### Computed maximum shift of a host atom, defect formation energy, outward shift of the neighbours and gap between filled and empty levels of point defects in crystals that contain tellurium

Calculations with r2SCAN in VASP gave maximum shift of a host atom, defect formation energy, outward shift of the neighbours and gap between filled and empty levels for 12 point defects in crystals that contain tellurium. The table collects the results.

```json
[
  {"crystal": "Ga7Te10", "crystal structure": "R32", "defect": "Te vacancy (site 1 of 5), cell of 33 atoms", "max. shift of a host atom (Å)": 0.399, "defect formation energy (eV)": 2.291, "mean outward shift of neighbours (Å)": -0.38, "gap between filled and empty levels (eV)": 0.5},
  {"crystal": "ZnCd5Te3Se3", "crystal structure": "Cm", "defect": "Se-on-Te antisite (next to 3 Cd and 1 Zn), cell of 36 atoms", "max. shift of a host atom (Å)": 0.153, "defect formation energy (eV)": -0.450, "mean outward shift of neighbours (Å)": -0.13, "gap between filled and empty levels (eV)": 0.9},
  {"crystal": "Ge2PbTe2Se", "crystal structure": "P3m1", "defect": "Se-on-Te antisite (6-fold site), cell of 24 atoms", "max. shift of a host atom (Å)": 0.133, "defect formation energy (eV)": -0.167, "mean outward shift of neighbours (Å)": -0.07, "gap between filled and empty levels (eV)": 0.8},
  {"crystal": "ZnCd4Te5", "crystal structure": "R3m", "defect": "Te vacancy (site 1 of 5), cell of 29 atoms", "max. shift of a host atom (Å)": 0.835, "defect formation energy (eV)": 2.848, "mean outward shift of neighbours (Å)": -0.42, "gap between filled and empty levels (eV)": 1.2},
  {"crystal": "Mg3Te2Se", "crystal structure": "I-4m2", "defect": "Mg vacancy (next to 2 Se and 2 Te), cell of 29 atoms", "max. shift of a host atom (Å)": 0.811, "defect formation energy (eV)": 4.587, "mean outward shift of neighbours (Å)": -0.30, "gap between filled and empty levels (eV)": 1.1},
  {"crystal": "Cd4TeSeS2", "crystal structure": "Pm", "defect": "Cd-on-Te antisite, cell of 32 atoms", "max. shift of a host atom (Å)": 0.759, "defect formation energy (eV)": 2.737, "mean outward shift of neighbours (Å)": -0.02, "gap between filled and empty levels (eV)": 0.4},
  {"crystal": "Pb2TeS", "crystal structure": "R-3m", "defect": "S-on-Te antisite, cell of 28 atoms", "max. shift of a host atom (Å)": 0.237, "defect formation energy (eV)": -0.197, "mean outward shift of neighbours (Å)": -0.12, "gap between filled and empty levels (eV)": 1.0},
  {"crystal": "BiSbTe3", "crystal structure": "–", "defect": "Bi-on-Sb antisite, sheet, cell of 20 atoms", "max. shift of a host atom (Å)": 0.089, "defect formation energy (eV)": -0.323, "mean outward shift of neighbours (Å)": 0.05, "gap between filled and empty levels (eV)": 1.1},
  {"crystal": "ZnCdTe2", "crystal structure": "P3m1", "defect": "Zn vacancy, cell of 35 atoms", "max. shift of a host atom (Å)": 0.307, "defect formation energy (eV)": 2.563, "mean outward shift of neighbours (Å)": -0.08, "gap between filled and empty levels (eV)": 0.0},
  {"crystal": "Ge6Te5Se", "crystal structure": "Cm", "defect": "Ge-on-Te antisite (site 3 of 5), cell of 36 atoms", "max. shift of a host atom (Å)": 0.363, "defect formation energy (eV)": 1.558, "mean outward shift of neighbours (Å)": -0.23, "gap between filled and empty levels (eV)": 0.0},
  {"crystal": "Zn6Te5Se", "crystal structure": "P31m", "defect": "Te vacancy (site 1 of 2), cell of 35 atoms", "max. shift of a host atom (Å)": 0.760, "defect formation energy (eV)": 3.567, "mean outward shift of neighbours (Å)": -0.34, "gap between filled and empty levels (eV)": 1.4},
  {"crystal": "K2Te", "crystal structure": "antifluorite", "defect": "Te vacancy, cell of 23 atoms", "max. shift of a host atom (Å)": 0.034, "defect formation energy (eV)": 0.601, "mean outward shift of neighbours (Å)": 0.03, "gap between filled and empty levels (eV)": 0.8}
]
```

The outward shift of the neighbours ranges from -0.42 Å for the Te vacancy in ZnCd4Te5 to 0.05 Å for the Bi-on-Sb antisite in BiSbTe3. Where the maximum shift of a host atom is larger, the outward shift of the neighbours is usually smaller. The tendency fails for the Cd-on-Te antisite in Cd4TeSeS2 and the Se-on-Te antisite in ZnCd5Te3Se3. The maximum shift of a host atom is 0.759 Å for the Cd-on-Te antisite in Cd4TeSeS2 and 0.153 Å for the Se-on-Te antisite in ZnCd5Te3Se3. The outward shift of the neighbours is -0.02 Å for the Cd-on-Te antisite in Cd4TeSeS2 and -0.13 Å for the Se-on-Te antisite in ZnCd5Te3Se3, so that of the Cd-on-Te antisite in Cd4TeSeS2 is larger. Each defect is neutral. Atoms added or removed are taken from or given to the pure elements.